Point defects in crystals that contain iridium: density of states near the Fermi level, change in volume per atom and distance to the site's neighbours

Calculated density of states near the Fermi level, change in volume per atom and distance to the site's neighbours are tabulated for 16 point defects in crystals that contain iridium. Calculations were done with HSE06 in the unnamed plane-wave code.

| crystal | crystal structure | defect | DOS within 0.4 eV of the Fermi level (states/eV per atom) | change in volume (%) | mean distance to neighbours (Å) |
|---|---|---|---|---|---|
| Ir | fcc | Na-doped, cell of 27 atoms | 0.7 | 0.263 | 2.7106 |
| NbIr | P4/mmm | V-doped, cell of 32 atoms | 0.6 | -0.613 | 2.7350 |
| Zr2PtIr3Si4 | P-4m2 | Ti-doped, cell of 30 atoms | 0.3 | -0.567 | 3.0899 |
| La8Pt5Ir | I-4 | 12.5% Hf | 0.6 | -2.849 | 2.7738 |
| IrSn2 | fluorite | 12.5% Ge | 0.4 | -2.284 | 2.6464 |
| BaIn9Ir2 | P6/mmm | Sn-doped, cell of 24 atoms | 0.2 | 0.409 | 3.1790 |
| IrO2 | rutile | 3.12% C | 0.4 | 0.403 | 1.9117 |
| Al3Ir | P6_3/mmc | 12.5% Co | 0.2 | -1.187 | 2.6061 |
| BaIrGe | P4/nmm | As-doped, cell of 48 atoms | 0.5 | -0.406 | 2.4393 |
| Ti2Al2Cu2PtIr | P-4m2 | Pb-doped, cell of 32 atoms | 0.4 | 2.066 | 2.7834 |
| Ir5Sn7 | I4mm | Pt-doped, cell of 36 atoms | 0.2 | 0.365 | 2.7936 |
| TiIr3 | Cu3Au type | Ta-doped, cell of 32 atoms | 0.5 | 0.515 | 2.7256 |
| Nb3Ir | Pm-3n | 12.5% Pt | 0.5 | 0.160 | 2.8876 |
| Ir3S8 | R-3 | P-doped, cell of 33 atoms | 0.0 | -0.346 | 2.2997 |
| Ba2IrO4 | I4/mmm | F-doped, cell of 35 atoms | 0.3 | 0.970 | 2.2243 |
| V3Ir | Pm-3n | Ru-doped, cell of 32 atoms | 0.4 | -0.116 | 2.6378 |

Pb-doped Ti2Al2Cu2PtIr has the largest change in volume per atom in the table, at 2.066 %. La8Pt5Ir with 12.5% Hf has the smallest, at -2.849 %. Knowing the change in volume per atom of a crystal here says little about its density of states near the Fermi level.